Listed below are 17 crystals that contain fluorine together with their maximum zone-centre phonon frequency without LO shift, minimum direct gap and mean nearest-neighbour distance, as calculated with LDA using VASP 6.6.1.

| crystal | structure | max. phonon at Γ, no LO shift (cm⁻¹) | minimum direct gap (eV) | mean nearest-neighbour distance (Å) |
|---|---|---|---|---|
| NaZnCO3F | P-6m2 | 1514 | 2.11 | 1.61 |
| CsAsF6 | R-3 | 676 | 5.63 | 1.90 |
| Li3OF | Pm-3m | 813 | 5.49 | 1.95 |
| ScHF2 | P4/mmm | 1483 | 2.74 | 1.96 |
| MgF2 | Pa-3 | 483 | 7.11 | 1.99 |
| YInF6 | P4/mmm | 589 | 5.05 | 2.08 |
| LiBiF4 | R-3m | 458 | 4.20 | 2.15 |
| NaBrF | I4/mmm | 364 | 0.89 | 2.25 |
| CaF2 | fluorite | 343 | 7.64 | 2.30 |
| GeF2 | fluorite | 272 | 4.05 | 2.33 |
| CsCdF3 | cubic perovskite | 422 | 4.56 | 2.38 |
| CsSnF3 | cubic perovskite | 136 | 1.05 | 2.51 |
| CsSrF3 | cubic perovskite | 395 | 6.27 | 2.52 |
| CsPbF3 | cubic perovskite | 219 | 2.28 | 2.56 |
| KF | rock salt | 214 | 6.33 | 2.58 |
| PbClF | half-Heusler | 210 | 3.98 | 2.77 |
| BaClF | half-Heusler | 219 | 5.82 | 2.92 |

With 2.92 Å, the mean nearest-neighbour distance of BaClF is the largest in the table. That of NaZnCO3F, 1.61 Å, is the smallest. A crystal with a larger mean nearest-neighbour distance usually has a lower maximum zone-centre phonon frequency without LO shift, with some exceptions. The trend does not hold for BaClF and CsSnF3. Although the mean nearest-neighbour distance of BaClF is larger, at 2.92 Å compared with 2.51 Å, its maximum zone-centre phonon frequency without LO shift is higher: 219 cm⁻¹ against 136 cm⁻¹. The maximum zone-centre phonon frequency without LO shift of ScHF2 is 1483 cm⁻¹ and that of MgF2 is 483 cm⁻¹, a clear difference, even though their mean nearest-neighbour distance is nearly equal at 1.96 Å and 1.99 Å.